# Tin vacancies: density of states near the Fermi level and defect formation energy

Below are density of states near the Fermi level and defect formation energy of 10 tin vacancies. None of the values is measured. They were computed in VASP with r2SCAN.

```
crystal    crystal structure                                                defect  DOS within 0.4 eV of the Fermi level (states/eV per atom)  defect formation energy (eV)
Si2GeSn                 P3m1                          Sn vacancy, cell of 35 atoms                                                       0.18                         2.962
Si2Sn                   P3m1            Sn vacancy (site 2 of 4), cell of 35 atoms                                                       0.20                         2.877
SiGe2Sn               Pmn2_1                          Sn vacancy, cell of 31 atoms                                                       0.20                         2.808
Si3Sn                     C2                          Sn vacancy, cell of 31 atoms                                                       0.16                         2.749
Ge7Sn                   Amm2                          Sn vacancy, cell of 31 atoms                                                       0.17                         2.347
Si5Ge3Sn6                 Cm            Sn vacancy (site 6 of 6), cell of 27 atoms                                                       0.23                         1.288
SiGeSn2                 P3m1  Sn vacancy (next to 1 Ge and 3 Sn), cell of 31 atoms                                                       0.25                         1.099
Pt3Sn4                  R-3m            Sn vacancy (7-fold site), cell of 27 atoms                                                       0.33                         1.082
Sn4As3                  R-3m            Sn vacancy (6-fold site), cell of 27 atoms                                                       0.33                         0.580
Ag4SnBi                F-43m                          Sn vacancy, cell of 23 atoms                                                       0.34                         0.242
```

Sorting by density of states near the Fermi level roughly reverses the order by defect formation energy. The crystals with a higher density of states near the Fermi level mostly show a lower defect formation energy. The trend fails for the Sn vacancy in Si2Sn and the Sn vacancy in Ge7Sn. By density of states near the Fermi level, the Sn vacancy in Si2Sn is ahead: 0.20 states/eV per atom against 0.17 states/eV per atom. By defect formation energy, the result is higher for the Sn vacancy in Si2Sn: 2.877 eV against 2.347 eV. Defects are treated as neutral. The reference for exchanged atoms is the pure elements.